The table below collects the volume per atom, minimum direct gap and density of 11 crystals of three elements, all of them calculated with r2SCAN+rVV10 in the unnamed plane-wave code.

| crystal | structure | volume per atom (Å³) | minimum direct gap (eV) | density (g/cm³) |
|---|---|---|---|---|
| YNiBi | half-Heusler | 22.1 | 1.00 | 8.9 |
| HfZnN2 | P3m1 | 12.0 | 2.96 | 9.4 |
| HgZnTe2 | I-42d | 31.2 | 0.59 | 6.9 |
| Cd2SnO4 | Pbam | 12.5 | 1.15 | 7.7 |
| Al11InO17 | P6_3/mmc | 10.6 | 4.01 | 3.7 |
| MgHfN2 | I4_1/amd | 11.1 | 1.15 | 8.6 |
| Mg5ZnTe6 | P-31m | 25.6 | 0.30 | 5.2 |
| CdPbS2 | P3m1 | 29.4 | 2.11 | 5.4 |
| FeAsS | P2_1/c | 14.1 | 1.02 | 6.4 |
| MgHfN2 | P3m1 | 12.3 | 3.66 | 7.8 |
| Ga3B2P5 | R3m | 16.6 | 0.93 | 3.9 |

The largest volume per atom in the table belongs to HgZnTe2 and the smallest to Al11InO17, the two values being 31.2 Å³ and 10.6 Å³. The volume per atom and the minimum direct gap tend to run in opposite directions: where the volume per atom is larger, the minimum direct gap is mostly smaller. The tendency does not hold everywhere. Compared with FeAsS, CdPbS2 has the larger volume per atom (29.4 Å³ against 14.1 Å³) but a minimum direct gap that is larger, 2.11 eV against 1.02 eV. The 3 crystals that contain hafnium have a mean volume per atom of 11.8 Å³, whereas the others average 20.3 Å³.